The surface energy and mean nearest-neighbour distance of films that contain potassium

I ran PET-OMat-S calculations in UPET 0.3.1 for 12 films that contain potassium, and the table gives the surface energy and mean nearest-neighbour distance that came out of them.

```
crystal         crystal structure    film  surface energy (J/m²)  mean nearest-neighbour distance (Å)
KBrO3(11-20)                  R3m  15.1 Å                    0.1                                1.910
KGdO2(11-20)                 R-3m   3.5 Å                    0.7                                2.253
K2WCl6(111)                 Fm-3m  11.5 Å                    0.0                                2.617
KYS2(11-20)                  R-3m   6.1 Å                    0.7                                2.783
K4HgP2(11-20)                R-3m   5.6 Å                    0.2                                2.872
KNa2Cl3(010)                 Immm  14.8 Å                    0.1                                2.884
K2NaCl3(110)               I4/mmm   9.3 Å                    0.1                                2.923
KNaTe(001)                   Pnma   4.7 Å                    0.2                                3.148
KMgBi(100)                 P4/nmm   9.7 Å                    0.3                                3.149
RbKLa2Te4(010)               C2/m   7.1 Å                    0.4                                3.241
KBr(001)                rock salt  10.1 Å                    0.1                                3.332
K3P(0001)                P6_3/mmc  10.1 Å                    0.2                                3.375
```

If I sort the crystals by surface energy, the mean nearest-neighbour distances show no clear pattern along the list. I find the largest mean nearest-neighbour distance for K3P(0001), 3.375 Å, and the smallest for KBrO3(11-20), 1.910 Å.